The table below lists the basal-plane phonon-limited electron mobility at 300 K, elastic constant C33 and elastic constant C44 of 13 crystals that contain sulfur, calculated with PBEsol in Quantum ESPRESSO. For the mobility, the bands were fitted to HSE06 in VASP, and the electron–phonon couplings come from a GGA in Quantum ESPRESSO.

```
crystal         basal-plane phonon-limited electron mobility at 300 K (cm²/(V s))  C33 (GPa)  C44 (GPa)
ZnCdSeS (P3m1)                                                             515.05     113.46      17.72
CdS (wurtzite)                                                             395.45      94.37      14.93
CdZnS2 (P3m1)                                                              363.41     128.23      19.54
MgCdS2 (P3m1)                                                              266.50      89.25      15.20
Zr2SN2 (P-3m1)                                                             245.85     260.96     101.19
KInS2 (R-3m)                                                               162.78      79.58      25.58
SiS2 (I-42d)                                                               114.52      47.66      32.20
KBiS2 (R-3m)                                                                91.49      64.50      26.67
RbBiS2 (R-3m)                                                               90.47      68.89      26.71
AlAgS2 (P3m1)                                                               69.79     196.96      24.09
RbScS2 (R-3m)                                                               41.05     103.93      32.99
RbYS2 (R-3m)                                                                38.31      83.14      28.23
BPS4 (I-4)                                                                  20.95      67.56      45.53
```

Of all the crystals in the table, ZnCdSeS has the highest basal-plane phonon-limited electron mobility at 300 K (515.05 cm²/(V s)) and BPS4 has the lowest basal-plane phonon-limited electron mobility at 300 K (20.95 cm²/(V s)). There is a general trend for the elastic constant C44 to fall as the basal-plane phonon-limited electron mobility at 300 K rises, although it does not hold for every crystal. The rule does not hold for every pair. Although Zr2SN2 has the higher basal-plane phonon-limited electron mobility at 300 K (245.85 cm²/(V s), compared with 69.79 cm²/(V s) for AlAgS2), its elastic constant C44 of 101.19 GPa is higher than the 24.09 GPa of AlAgS2.